## Crystals with the cubic perovskite structure that contain oxygen and their densities of states near the Fermi level

The table lists the densities of states near the Fermi level of 17 crystals with the cubic perovskite structure that contain oxygen, calculated with PBE in GPAW 26.7.0. Unlike the other columns, the mean atomic mass is determined by the formula alone and was not calculated.

```
crystal  mean atomic mass (u)  DOS within 0.2 eV of the Fermi level (states/eV per atom)
MoPbO3                   70.2                                                      0.426
BaVO3                    47.3                                                      0.376
BaReO3                   74.3                                                      0.607
CaMoO3                   36.8                                                      0.370
AlInO3                   38.0                                                      0.263
SrMoO3                   46.3                                                      0.380
SrNbO3                   45.7                                                      0.250
LaTiO3                   47.0                                                      0.422
YTiO3                    37.0                                                      0.394
KBiO3                    59.2                                                      0.401
BaMoO3                   56.3                                                      0.397
LaFeO3                   48.6                                                      0.467
YFeO3                    38.5                                                      0.506
BaBiO3                   78.9                                                      0.168
SrVO3                    37.3                                                      0.344
SrGeO3                   41.6                                                      0.023
BaTaO3                   73.3                                                      0.243
```

With 0.607 states/eV per atom, BaReO3 has the highest density of states near the Fermi level of all entries, whereas the density of states near the Fermi level of SrGeO3, 0.023 states/eV per atom, is the lowest. Within this set, the mean atomic mass gives no useful indication of the density of states near the Fermi level. A similar mean atomic mass does not imply a similar density of states near the Fermi level: AlInO3 and YFeO3 agree closely in mean atomic mass (38.0 u and 38.5 u), yet their densities of states near the Fermi level are 0.263 states/eV per atom and 0.506 states/eV per atom.